Below are calculated values of band gap and maximum atomic spin moment for 10 crystals of space group R3. The calculations used r2SCAN+rVV10 in VASP. All calculations start from structures that had been relaxed with PBE. The mean atomic mass is not a calculated result. It follows from the formula.

| crystal | band gap (eV) | mean atomic mass (u) | max. spin moment of an atom (μB) |
|---|---|---|---|
| Co3RuSi3Ge | 0.00 | 54.3 | 0.55 |
| Mn2CoSnO6 | 0.00 | 38.4 | 4.20 |
| Hf2FeCuO6 | 0.24 | 57.2 | 4.07 |
| LaYCr2O6 | 2.42 | 42.8 | 2.76 |
| Mn2FeSnO6 | 0.00 | 38.0 | 4.49 |
| AlFe3O6 | 1.41 | 29.1 | 4.03 |
| Zr2FeCuO6 | 0.27 | 39.8 | 4.07 |
| InFe3O6 | 1.45 | 37.8 | 4.05 |
| CdCuSn2O6 | 0.00 | 50.9 | 0.66 |
| GaFe3O6 | 1.46 | 33.3 | 4.03 |

Mn2FeSnO6 has the largest maximum atomic spin moment in the table, at 4.49 μB. Co3RuSi3Ge has the smallest, at 0.55 μB. Knowing the maximum atomic spin moment of a crystal in this table says little about its mean atomic mass.